Table of maximum zone-centre phonon frequency without LO shift, net spin moment per atom, minimum optical phonon frequency and density for crystals that contain silicon

For 6 crystals that contain silicon we calculated the maximum zone-centre phonon frequency without LO shift, net spin moment per atom, minimum optical phonon frequency and density with LDA, using VASP 6.6.1, and the results are collected in the following table.

\begin{tabular}{lrrrrr}
\hline
crystal & structure & max. phonon at Γ, no LO shift (cm⁻¹) & net moment per atom (μB) & min. optical phonon at Γ (cm⁻¹) & density (g/cm³) \\
\hline
MnCo2Si & Heusler & 334.0 & 1.245 & 267.65 & 8.0 \\
VCo2Si & Heusler & 338.1 & 0.484 & 162.16 & 7.6 \\
FeCoRuSi & F-43m & 322.1 & 1.062 & 233.24 & 8.9 \\
CrCo2Si & Heusler & 331.1 & 0.991 & 250.78 & 7.8 \\
TiSi2 & fluorite & 313.5 & 0.000 & 201.12 & 3.5 \\
Co2Si & antifluorite & 444.3 & 0.084 & 243.67 & 7.0 \\
\hline
\end{tabular}

MnCo2Si has the largest net spin moment per atom here, 1.245 μB, while TiSi2 has the smallest net spin moment per atom, 0.000 μB. As a rule of thumb for this table, the net spin moment per atom is larger in crystals whose density is higher. Not every pair fits. FeCoRuSi has a density of 8.9 g/cm³ and MnCo2Si one of 8.0 g/cm³, so the density of FeCoRuSi is higher, but the net spin moment per atom of FeCoRuSi is smaller: 1.062 μB, compared with 1.245 μB for MnCo2Si.

With LDA, we expect volumes that are slightly too small and, as a result, densities that are slightly too high.